### Computed band gap and maximum zone-centre phonon frequency without LO shift across crystals of space group Cmmm that contain oxygen

The table below lists the calculated band gap and maximum zone-centre phonon frequency without LO shift of 8 crystals of space group Cmmm that contain oxygen. All values were obtained with PBEsol in CP2K.

| crystal | band gap (eV) | max. phonon at Γ, no LO shift (cm⁻¹) |
|---|---|---|
| Ca3CdO4 | 2.53 | 455.3 |
| Sr2I2O | 2.25 | 360.2 |
| Ca2I2O | 1.63 | 362.8 |
| TiGeO4 | 1.12 | 789.7 |
| TiCO4 | 0.00 | 866.0 |
| NbWO4 | 0.00 | 705.7 |
| AlWO4 | 0.00 | 871.3 |
| TiWO4 | 0.00 | 673.3 |

When the crystals are compared pairwise, the one with the higher maximum zone-centre phonon frequency without LO shift mostly has the smaller band gap. Against this trend, TiGeO4 has a higher maximum zone-centre phonon frequency without LO shift than TiWO4 (789.7 cm⁻¹ versus 673.3 cm⁻¹), and still the band gap of TiGeO4 is larger: 1.12 eV against 0.00 eV. If the table is split into the 3 crystals that contain tungsten and the remainder, the mean band gap is 0.00 eV in the first group and 1.51 eV in the second.